### Effective electron mass, band gap and effective hole mass of crystals that contain oxygen

This entry covers 10 crystals that contain oxygen. Their effective electron mass, band gap and effective hole mass come from PBEsol+D3(BJ) calculations run in SIESTA.

```
crystal      structure  electron mass (mₑ)  band gap (eV)  hole mass (mₑ)
Ca4Bi2O         I4/mmm               0.170            0.7             0.2
Ca8Bi4SO          Cmmm               0.204            0.8             0.2
SiGe2PbN4O2         P1               0.444            1.5             1.7
SnSiO4          Pmn2_1               0.290            1.7             1.9
MgSnO3             R32               0.244            2.0             2.0
AlInO3             R3c               0.288            2.3             2.9
Mg5ZnO6           Cmmm               0.319            2.9             0.8
Mg4ZnO5           Immm               0.324            3.4             2.1
ZnCO3             R-3c               0.675            3.8             1.6
MgO          rock salt               0.343            4.7             0.8
```

MgO has the largest band gap in the table, at 4.7 eV, and Ca4Bi2O the smallest, at 0.7 eV. The band gap mostly rises along with the effective electron mass. SiGe2PbN4O2 and AlInO3 go against this: SiGe2PbN4O2 has an effective electron mass of 0.444 mₑ and AlInO3 one of 0.288 mₑ, but the band gap is 1.5 eV for SiGe2PbN4O2 and 2.3 eV for AlInO3, so that of SiGe2PbN4O2 is smaller. Averaged over the 4 crystals that contain magnesium, the band gap is 3.2 eV. For the rest it is 1.8 eV.

With PBEsol+D3(BJ), calculated band gaps tend to come out smaller than measured values.